Point defects in crystals that contain calcium: gap between filled and empty levels and maximum atomic spin moment

For 10 point defects in crystals that contain calcium, the table gives the gap between filled and empty levels and maximum atomic spin moment as calculated with PBE in CP2K. Before these calculations, we relax the crystal structures with r2SCAN.

```
crystal,crystal structure,defect,gap between filled and empty levels (eV),max. spin moment of an atom (μB)
SrCaO2,R-3m,"N-doped, cell of 28 atoms",0.4,0.914
CaH2,Pnma,"F interstitial, cell of 25 atoms",0.2,0.259
RbCa2AsSe,I-4m2,"P-doped, cell of 25 atoms",0.0,0.773
CaCO3,R-3c,"Ca vacancy, cell of 39 atoms",0.0,0.176
CaF2,fluorite,"H interstitial, cell of 25 atoms",3.4,0.712
CaBr2,P4_2/mnm,"Cu interstitial, cell of 25 atoms",0.2,0.719
CaMo2PbO8,I-4,"H interstitial, cell of 25 atoms",0.4,0.872
CaMgF4,I4_1md,"Au-doped, cell of 24 atoms",0.7,0.668
CaSeO4,I4_1/a,"F-doped, cell of 24 atoms",0.6,0.309
CaMg3H8,Immm,"H vacancy (next to 1 Ca, 1 H and 2 Mg), cell of 23 atoms",0.2,0.404
```

We see no clear link between the gap between filled and empty levels and the maximum atomic spin moment here.